### Minimum direct gaps of crystals of space group P3m1, calculated

Calculated values of minimum direct gaps follow for 16 crystals of space group P3m1. Method: G0W0@PBE. Program: ABINIT. The input structures had already been relaxed using PBEsol. The mean atomic mass is not a calculated result. It follows from the formula.

```
crystal    minimum direct gap (eV)  mean atomic mass (u)
ZnCdTeSe                     1.450                 96.09
LaZnAgAs2                    0.252                 92.40
MgZnHgS3                     1.599                 64.41
ZnCd2S3                      2.170                 64.40
Mg2AsI                       1.702                 62.61
AlInAsP                      1.944                 61.92
Zn2SeS                       2.477                 60.45
YGaInN3                      1.970                 52.58
YScInN3                      2.946                 48.45
LaScO3                       5.495                 46.37
MgZnCdO3                     2.406                 41.68
ScInO3                       3.366                 41.55
ScAlInN3                     3.415                 38.13
YAlN2                        3.238                 35.98
TiSiC2                       1.682                 24.99
AlBN2                        6.468                 16.45
```

Crystals with a larger minimum direct gap mostly have a lower mean atomic mass. Zn2SeS and TiSiC2 go against this. Zn2SeS has the larger minimum direct gap (2.477 eV against 1.682 eV), yet its mean atomic mass is higher: 60.45 u against 24.99 u. Mean minimum direct gap: 1.299 eV for the 3 crystals that contain arsenic, 2.976 eV for the rest. With 1.702 eV and 1.682 eV, Mg2AsI and TiSiC2 match in minimum direct gap. In mean atomic mass they differ, at 62.61 u and 24.99 u.